The table lists net spin moment per atom and volume per atom for 6 crystals of space group P-1. I calculated all values with PBEsol in GPAW.

```
crystal        net moment per atom (μB)  volume per atom (Å³)
Mg2ZnNiF8                           0.2                11.151
SrV2P4O14                           0.2                12.294
Mg4Zn2CoNiF16                       0.2                11.216
Mg2ZnCoF8                           0.2                11.281
Ba2LaRuO6                           0.3                15.401
FeCuPt2F12                          0.3                12.771
```

The volume per atom is largest for Ba2LaRuO6, with 15.401 Å³, and smallest for Mg2ZnNiF8, with 11.151 Å³. Crystals with a larger net spin moment per atom mostly have a larger volume per atom too.